The table gives calculated effective hole mass and minimum direct gap for 14 crystals that contain aluminium. The calculations were done in VASP at the AK13 level. The geometries were relaxed first, using r2SCAN, and then kept fixed for these calculations.

\begin{tabular}{lrrr}
\hline
crystal & structure & hole mass (mₑ) & minimum direct gap (eV) \\
\hline
AlIn2Sb2P & P3m1 & 0.164 & 0.30 \\
AlGaIn2Sb4 & R3m & 0.095 & 0.35 \\
AlGa3InSb5 & R3m & 0.114 & 0.38 \\
AlGa3InAs5 & R3m & 0.243 & 0.96 \\
YScAl2N4 & P2/m & 0.525 & 1.39 \\
AlGa3InN5 & R3m & 0.686 & 1.47 \\
Al7Sb2As2P3 & R3m & 0.371 & 1.55 \\
Al4Cu4Se7S & Imm2 & 0.727 & 1.89 \\
SrAl2C2 & P-3m1 & 0.516 & 2.09 \\
ZnAlSbTe & R3m & 0.269 & 2.14 \\
Al2TeSe4 & I4/m & 1.571 & 2.36 \\
ScAl2GaN4 & P2/m & 0.596 & 2.45 \\
CaAl2C2 & P-3m1 & 0.534 & 2.49 \\
Al2AgAuO4 & P-6m2 & 0.562 & 2.56 \\
\hline
\end{tabular}

The effective hole mass ranges from 0.095 mₑ for AlGaIn2Sb4 up to 1.571 mₑ for Al2TeSe4. Most of the time, the crystals whose minimum direct gap is larger are also the ones whose effective hole mass is larger. ZnAlSbTe and AlGa3InN5 depart from this pattern. The minimum direct gap is larger for ZnAlSbTe (2.14 eV) than for AlGa3InN5 (1.47 eV), yet the effective hole mass of ZnAlSbTe, at 0.269 mₑ, is smaller than the 0.686 mₑ found for AlGa3InN5. The 5 crystals that contain antimony have a mean effective hole mass of 0.203 mₑ, compared with 0.662 mₑ for the others.